The values below are calculated with PET-OMat-S in UPET and cover the defect formation energy and maximum shift of a host atom of 7 point defects in crystals that contain zirconium.

| crystal | crystal structure | defect | defect formation energy (eV) | max. shift of a host atom (Å) |
|---|---|---|---|---|
| Zr2AlN | P6_3/mmc | Al-on-N antisite, cell of 32 atoms | 6.8 | 0.21 |
| ZrW2 | cubic Laves | Zr vacancy, cell of 23 atoms | 4.9 | 0.03 |
| ZrTiCrN3 | P3m1 | N vacancy (next to 3 Ti and 3 Zr), cell of 23 atoms | 2.9 | 0.08 |
| ZrHfTiN3 | P3m1 | Hf vacancy, cell of 23 atoms | 2.8 | 0.11 |
| ZrWS2 | Pmm2 | S vacancy (next to 4 W and 2 Zr), cell of 31 atoms | 1.8 | 0.09 |
| ZrTi2N3 | P-3m1 | H interstitial, cell of 25 atoms | 1.7 | 0.11 |
| Zr2Co2SbP | R3m | Co vacancy (next to 1 P, 3 Sb and 4 Zr), cell of 23 atoms | 1.2 | 0.16 |

The maximum shift of a host atom ranges from 0.03 Å for the Zr vacancy in ZrW2 to 0.21 Å for the Al-on-N antisite in Zr2AlN. Knowing the maximum shift of a host atom of a crystal here says little about its defect formation energy. All defects are neutral, and their energies refer to atoms exchanged with the pure elements.